**Computed band gap and effective hole mass of selected crystals of space group P-3m1**

For 12 crystals of space group P-3m1, the band gap and effective hole mass were calculated with PBEsol, using CP2K 2026.2, and are summarised in the table. Relaxation of the structures had been carried out beforehand with r2SCAN. The mean atomic mass is not a result of the calculations but follows from the formula.

| crystal | mean atomic mass (u) | band gap (eV) | hole mass (mₑ) |
|---|---|---|---|
| Hf2N2O | 80 | 1.8 | 0.32 |
| Hf2SN2 | 83 | 0.8 | 0.40 |
| Ga2O3 | 37 | 2.2 | 0.78 |
| Sc2O3 | 28 | 3.4 | 0.79 |
| Y2O3 | 45 | 4.1 | 0.85 |
| YScAl2O6 | 28 | 3.9 | 1.15 |
| LuYAl2O6 | 41 | 3.5 | 1.22 |
| LaScAl2O6 | 33 | 3.3 | 1.52 |
| LaYAl2O6 | 38 | 3.4 | 1.54 |
| LaAl2BiO6 | 50 | 2.1 | 1.74 |
| LaLuAl2O6 | 46 | 3.2 | 1.74 |
| Ce2HfO6 | 62 | 1.8 | 1.78 |

On the whole, the mean atomic mass is lower where the band gap is larger, although the tendency is not strict. The tendency does not hold for Y2O3 compared with LaScAl2O6. With band gap values of 4.1 eV and 3.3 eV, their mean atomic masses are 45 u and 33 u, so the mean atomic mass of Y2O3 is higher. For LuYAl2O6, a larger band gap is obtained than for Ga2O3 (3.5 eV against 2.2 eV). Even so, the mean atomic mass of LuYAl2O6 (41 u) is higher than that of Ga2O3 (37 u), so this pair runs counter to the tendency as well. Averaged over the 3 crystals that contain hafnium, the band gap is 1.5 eV. For the remaining crystals the average is 3.2 eV. Measured band gaps are usually larger than those calculated with PBEsol.